The table lists the work function and density of states near the Fermi level of 15 films with (110) faces that contain gold, calculated with PBEsol in Quantum ESPRESSO.

| crystal | crystal structure | film | work function (eV) | DOS within 0.2 eV of the Fermi level (states/eV per atom) |
|---|---|---|---|---|
| La2ZnAu3(110) | – | 8 Å, Zn at the surface | 3.27 | 0.75 |
| LaAu2(110) | – | 8 Å, Au at the surface | 3.48 | 0.75 |
| La2Au3Pd(110) | – | 8 Å, Pd at the surface | 3.49 | 0.60 |
| LiIn4Au(110) | – | 9 Å, Li at the surface | 3.71 | 0.50 |
| Zr4CuAuPt2(110) | – | 9 Å, Au at the surface | 3.85 | 0.89 |
| MgAu(110) | CsCl type | 4.6 Å | 3.93 | 0.54 |
| In2Au(110) | – | 9 Å, Au at the surface | 4.33 | 0.39 |
| InAu(110) | – | 10 Å, Au at the surface | 4.74 | 0.33 |
| Cu2Au(110) | – | 8 Å, Au at the surface | 5.06 | 0.33 |
| CuAu(110) | P4/mmm | 4.0 Å | 5.10 | 0.30 |
| Ni4Au2SiSn(110) | – | 9 Å, Si at the surface | 5.11 | 0.69 |
| Au2W3(110) | – | 11 Å, Au at the surface | 5.16 | 0.71 |
| Au7Pt2(110) | – | 13 Å, Pt at the surface | 5.26 | 0.60 |
| Ni2AuPt(110) | – | 8 Å, Au at the surface | 5.27 | 1.41 |
| AuPt(110) | P4/mmm | 5.9 Å | 5.68 | 0.91 |

Of the crystals listed, Ni2AuPt(110) has the highest density of states near the Fermi level, at 1.41 states/eV per atom, and CuAu(110) the lowest, at 0.30 states/eV per atom. No consistent tendency linking the work function to the density of states near the Fermi level is observed in the table.